Calculations with PBEsol in GPAW 26.7.0 gave the formation energy, band gap and reflectance at 589 nm listed here for 11 crystals of space group Amm2.

\begin{tabular}{lrrr}
\hline
crystal & formation energy (eV/atom) & band gap (eV) & reflectance at 589 nm (\%) \\
\hline
NbTlF8 & -2.55 & 1.78 & 8.85 \\
Ba3PbO4 & -2.22 & 1.69 & 20.51 \\
TaTlF8 & -2.58 & 1.68 & 8.72 \\
Ba3SnO4 & -2.28 & 1.48 & 20.89 \\
In12FeOs3 & 0.02 & 0.20 & 47.79 \\
Zr2TiTaN2 & -1.30 & 0.00 & 48.36 \\
Zn2Cu4SiGeSe8 & -0.36 & 0.00 & 29.25 \\
Zr2HfTiN2 & -1.37 & 0.00 & 46.25 \\
AlAgTe2 & -0.20 & 0.00 & 31.54 \\
AlAgSe2 & -0.44 & 0.00 & 26.47 \\
Zn2Cu4GeSnSe8 & -0.35 & 0.00 & 29.00 \\
\hline
\end{tabular}

A higher reflectance at 589 nm is, as a rule, accompanied by a higher formation energy. Compare Zr2TiTaN2 and AlAgTe2: the reflectance at 589 nm is 48.36 % for Zr2TiTaN2 and 31.54 % for AlAgTe2, while the formation energy is -1.30 eV/atom and -0.20 eV/atom. So the crystal with the higher reflectance at 589 nm here has the lower formation energy. The reflectance at 589 nm hardly differs between In12FeOs3 (47.79 %) and Zr2TiTaN2 (48.36 %), while the formation energy does: 0.02 eV/atom against -1.30 eV/atom. The reflectance at 589 nm is highest for Zr2TiTaN2 (48.36 %) and lowest for TaTlF8 (8.72 %). The band gaps given here come from PBEsol, which usually yields values below measured gaps.